Table of band gap, ionisation energy and electron affinity: films that contain gallium

This table holds calculated band gap, ionisation energy and electron affinity for 8 films that contain gallium. The calculations were done in the unnamed code at the r2SCAN level. Structural relaxation was done beforehand, with PBEsol.

```
crystal	crystal structure	film	band gap (eV)	ionisation energy (eV)	electron affinity (eV)
GaN(10-10)	wurtzite	8.3 Å	2.01	5.883	3.870
GaAlAs2(11-20)	R3m	10.0 Å	1.04	5.394	4.354
GaIn2As3(11-20)	P3m1	4.2 Å	1.85	5.372	3.523
GaCuSe2(110)	I-42d	9.8 Å	1.36	5.309	3.948
Ga2AsN(11-20)	R3m	7.1 Å	0.78	5.116	4.335
Ga3Sb2As(110)	Cmc2_1	8.3 Å	1.33	5.062	3.733
AlGaAg2As2I2(100)	C2	15.3 Å	0.81	5.018	4.203
GaInSb2(11-20)	P3m1	8.9 Å	1.14	4.956	3.813
```

The largest band gap in the table belongs to GaN(10-10), at 2.01 eV. The smallest belongs to Ga2AsN(11-20), at 0.78 eV. There is a tendency for the band gap to be smaller when the electron affinity is larger.

Compare GaN(10-10) with Ga3Sb2As(110). The electron affinity of GaN(10-10) is larger (3.870 eV against 3.733 eV), while its band gap is larger (2.01 eV against 1.33 eV), contrary to the tendency. We also find the tendency broken for GaCuSe2(110) relative to GaInSb2(11-20). Even though the electron affinity of GaCuSe2(110) is larger (3.948 eV, against 3.813 eV for GaInSb2(11-20)), the computed band gap of GaCuSe2(110), 1.36 eV, is larger than the 1.14 eV obtained for GaInSb2(11-20).